Calculated lattice parameter a and density of states near the Fermi level for crystals with the half-Heusler structure

For 7 crystals with the half-Heusler structure, the table gives lattice parameter a and density of states near the Fermi level. Everything in it was computed with PBE in CP2K. The mean atomic mass isn't a calculated result. It follows directly from the formula.

| crystal | a (Å) | DOS within 0.2 eV of the Fermi level (states/eV per atom) | mean atomic mass (u) |
|---|---|---|---|
| AlNiCu | 5.57 | 0.568 | 50 |
| NiSiAs | 5.70 | 0.590 | 54 |
| NbRuSi | 5.92 | 1.214 | 74 |
| TiNiSb | 5.97 | 1.121 | 76 |
| TaPtSi | 6.00 | 1.219 | 135 |
| AlInCu | 6.11 | 0.325 | 68 |
| YAuPb | 6.86 | 0.079 | 164 |

Of all the crystals listed, YAuPb has the largest lattice parameter a and AlNiCu the smallest lattice parameter a: 6.86 Å and 5.57 Å, respectively. There is a general tendency for the mean atomic mass to be higher where the lattice parameter a is larger, with some exceptions. It doesn't hold for AlInCu and TiNiSb. With 6.11 Å against 5.97 Å, AlInCu has the larger lattice parameter a of the two, yet its mean atomic mass (68 u) is lower than that of TiNiSb (76 u). Taking the 3 crystals that contain nickel as one group, their mean lattice parameter a is 5.75 Å, while the other crystals average 6.22 Å.